### Young's modulus and minimum optical phonon frequency of crystals that contain silicon

Below are the Young's modulus and minimum optical phonon frequency of 9 crystals that contain silicon, all calculated in UPET at the PET-OMat-S level.

```
crystal             Young's modulus (GPa)  min. optical phonon at Γ (cm⁻¹)
SiSn3Pb2 (Cm)                        41.0                            20.38
Si6SnPb (R3m)                        92.5                            58.88
ZrNbSiGe (Pmm2)                     108.8                            27.14
Pt2RuMo3Si3 (P3m1)                   92.8                            40.17
NbW2MoSi8 (Cmmm)                    360.6                           107.53
Ti2NbMoSi4 (Pmm2)                   139.2                            95.24
SiSn2Pb (Pmm2)                       47.8                            33.85
TiCo4Ni3Si4 (Pm)                    170.2                            84.96
Hf2CoPt3Si4 (C222)                  180.2                            35.28
```

Where the Young's modulus is higher, the minimum optical phonon frequency tends to be higher too. Compare ZrNbSiGe and Si6SnPb: the Young's modulus is 108.8 GPa against 92.5 GPa, so higher for ZrNbSiGe, but the minimum optical phonon frequency of ZrNbSiGe, 27.14 cm⁻¹, is lower than the 58.88 cm⁻¹ of Si6SnPb. For the 3 crystals that contain molybdenum, the minimum optical phonon frequency averages 80.98 cm⁻¹. For the others it averages 43.41 cm⁻¹.